# Computed values of maximum zone-centre phonon frequency without LO shift, minimum optical phonon frequency and formation energy for crystals that contain sulfur

This table records the maximum zone-centre phonon frequency without LO shift, minimum optical phonon frequency and formation energy calculated for 9 crystals that contain sulfur. The unnamed code was used with HSE06 throughout.

\begin{tabular}{lrrr}
\hline
crystal & max. phonon at Γ, no LO shift (cm⁻¹) & min. optical phonon at Γ (cm⁻¹) & formation energy (eV/atom) \\
\hline
SnS2 (Fd-3m) & 327.72 & 64.14 & -0.430 \\
RuS2 (rutile) & 489.64 & -44.84 & -0.333 \\
CuInS2 (I-42d) & 327.38 & 71.25 & -0.643 \\
HfS2 (Pca2\_1) & 384.67 & 72.03 & -1.610 \\
AlCuS2 (I-42d) & 443.40 & 79.23 & -0.991 \\
LiGaSeS (I2\_12\_12\_1) & 354.62 & 91.52 & -1.100 \\
LiGaS2 (I-42d) & 374.99 & 123.60 & -1.164 \\
AlWS4 (C2/m) & 477.87 & 83.09 & -0.703 \\
LiIn2AgS4 (I-4) & 339.55 & 56.39 & -0.822 \\
\hline
\end{tabular}

Where the formation energy was higher, the minimum optical phonon frequency was usually lower. The tendency did not hold for CuInS2 and LiIn2AgS4. CuInS2 had a formation energy of -0.643 eV/atom and a minimum optical phonon frequency of 71.25 cm⁻¹, while LiIn2AgS4 had -0.822 eV/atom and 56.39 cm⁻¹, so the higher formation energy came with the higher minimum optical phonon frequency. Of the crystals in the table, RuS2 had the highest formation energy, at -0.333 eV/atom, and HfS2 the lowest, at -1.610 eV/atom. Negative entries in the phonon table denoted imaginary frequencies. Their presence indicated that the structure was not stable in the form computed.